Below are 16 point defects in crystals that contain scandium with their maximum atomic spin moment and maximum gap near the Fermi level, each calculated with PBE using GPAW 26.7.0. Crystal structures come from a prior relaxation with PBEsol.

| crystal | crystal structure | defect | max. spin moment of an atom (μB) | max. gap near the Fermi level (eV) |
|---|---|---|---|---|
| LuScTa2O8 | P2 | Ir-doped, cell of 24 atoms | 1.08 | 2.00 |
| Sc2SO2 | P6_3/mmc | 25% Ti | 0.70 | 1.30 |
| LaScO3 | Pnma | 25% Ti | 0.59 | 3.17 |
| ScGa3O6 | Cm | Ga vacancy (site 2 of 3), cell of 29 atoms | 0.38 | 2.29 |
| ScAl2InO6 | R3 | In vacancy, cell of 39 atoms | 0.30 | 3.37 |
| ScGaO3 | C2/m | 16.7% N | 0.28 | 2.07 |
| ScAl2GaN4 | Pm | H interstitial, +3% biaxial strain in the (010) plane, cell of 33 atoms | 0.28 | 2.31 |
| ScAl3O6 | R3 | Al vacancy (site 2 of 3), cell of 39 atoms | 0.24 | 4.80 |
| MgSc2O4 | spinel | Mg vacancy, cell of 27 atoms | 0.23 | 3.59 |
| Sc3InO6 | R3 | Pb-doped, cell of 40 atoms | 0.21 | 1.99 |
| ScTeCl | – | 14.3% Si, sheet | 0.21 | 0.66 |
| LuSc2F9 | Cmmm | F vacancy (site 3 of 4), cell of 23 atoms | 0.18 | 4.62 |
| ScGaBi2O6 | R3 | Pb-doped, cell of 40 atoms | 0.18 | 2.58 |
| ScAlGa2N4 | P-42m | Pb-doped, cell of 32 atoms | 0.12 | 1.44 |
| ScAl7N8 | Cm | 14.3% Hg | 0.10 | 2.02 |
| ScInCS | P3m1 | C vacancy, cell of 35 atoms | 0.00 | 0.51 |

The maximum atomic spin moment is largest for Ir-doped LuScTa2O8 (1.08 μB) and smallest for the C vacancy in ScInCS (0.00 μB). Knowing the maximum atomic spin moment of a crystal in this table says little about its maximum gap near the Fermi level. Mean maximum atomic spin moment: 0.42 μB for the 10 crystals that contain oxygen, 0.15 μB for the rest.